We calculated mean nearest-neighbour distance and formation energy for 14 crystals of two elements with WC, running GPAW. The values follow.

```
crystal   structure  mean nearest-neighbour distance (Å)  formation energy (eV/atom)
HfO2       I4_1/amd                               2.0608                      −3.523
HfO2         rutile                               2.0866                      −3.511
ZnO       rock salt                               2.1333                      −1.357
ZrRh      CsCl type                               2.8249                      −0.772
Mg3P2         P-3m1                               2.5805                      −0.676
CrSi2        P6_422                               2.4601                      −0.416
GaCo      CsCl type                               2.4757                      −0.312
AlAs           Cmcm                               2.6285                      −0.244
Pt7Sn         Fm-3m                               2.8100                      −0.195
TiCu      CsCl type                               2.6379                      −0.064
AuSn       P6_3/mmc                               2.7368                      −0.061
Ag3Au    Cu3Au type                               2.8789                      −0.051
Au7Sn         Fm-3m                               2.9420                      −0.034
Cu2Ir     CdI2 type                               2.5497                       0.074
```

Where the formation energy is higher, the mean nearest-neighbour distance is mostly larger too. The tendency fails for Cu2Ir and ZrRh: formation energy 0.074 eV/atom against −0.772 eV/atom, mean nearest-neighbour distance 2.5497 Å against 2.8249 Å. The crystal with the higher formation energy, Cu2Ir, has the smaller mean nearest-neighbour distance. Au7Sn has the largest mean nearest-neighbour distance in the table, 2.9420 Å. The smallest belongs to HfO2 (I4_1/amd), with 2.0608 Å.